Calculated values of maximum atomic spin moment and change in volume per atom for 8 point defects in crystals that contain silver are collected in the table. The calculations used PBEsol in the unnamed plane-wave code.

```
crystal,crystal structure,defect,max. spin moment of an atom (μB),change in volume (%)
SmCu4Ag,F-43m,"Pd-doped, cell of 24 atoms",5.456,-0.79
InAgSe2,P4/nmm,"Mn-doped, cell of 32 atoms",3.783,-0.03
CoCuAg,P3m1,"Fe-doped, cell of 27 atoms",2.839,0.31
Nb2Ag2N3F3,C2,12.5% Co,1.832,-0.96
BeAg2SnS4,I-4,"V-doped, cell of 32 atoms",0.925,-2.28
ScV2AgO7,C2,"W-doped, cell of 33 atoms",0.244,0.47
GaAgSe2,I-42d,"P-doped, cell of 32 atoms",0.164,-1.00
AlAgO2,Pna2_1,"Zn-doped, cell of 32 atoms",0.106,0.79
```

Looking at the change in volume per atom alone, the range runs from −2.28 % for V-doped BeAg2SnS4 to 0.79 % for Zn-doped AlAgO2. Here, knowing the maximum atomic spin moment of a crystal says little about its change in volume per atom.